This section collects effective electron mass, band gap and formation energy for 9 crystals that contain nitrogen. All values are my own PBEsol results from Quantum ESPRESSO.

| crystal | electron mass (mₑ) | band gap (eV) | formation energy (eV/atom) |
|---|---|---|---|
| Y2ScGaN4 (R-3m) | 0.30 | 0.504 | -1.4450 |
| Sc3AlIn2N6 (C2/m) | 0.53 | 1.111 | -1.1649 |
| Y2Sc3In2N7 (R3m) | 0.43 | 0.806 | -1.3611 |
| SrSiN2 (Cmce) | 0.42 | 2.583 | -1.3337 |
| Ca12AsP3N4 (Pm) | 0.43 | 1.071 | -1.1479 |
| ScGaN2 (R3m) | 0.22 | 2.172 | -1.0923 |
| Sn3N4 (I-43d) | 0.10 | 0.308 | 0.2173 |
| ScAlGa2N4 (P-4m2) | 0.29 | 2.228 | -1.0497 |
| Ca2MgZnI2N2 (Cmm2) | 0.29 | 0.647 | -0.8122 |

Sc3AlIn2N6 has the largest effective electron mass in the table, at 0.53 mₑ, and Sn3N4 the smallest, at 0.10 mₑ. On the whole, the effective electron mass falls as the formation energy rises, though not for every pair. Sc3AlIn2N6 goes against this. Its formation energy is higher than that of Y2ScGaN4 (-1.1649 eV/atom against -1.4450 eV/atom), yet its effective electron mass is larger (0.53 mₑ against 0.30 mₑ).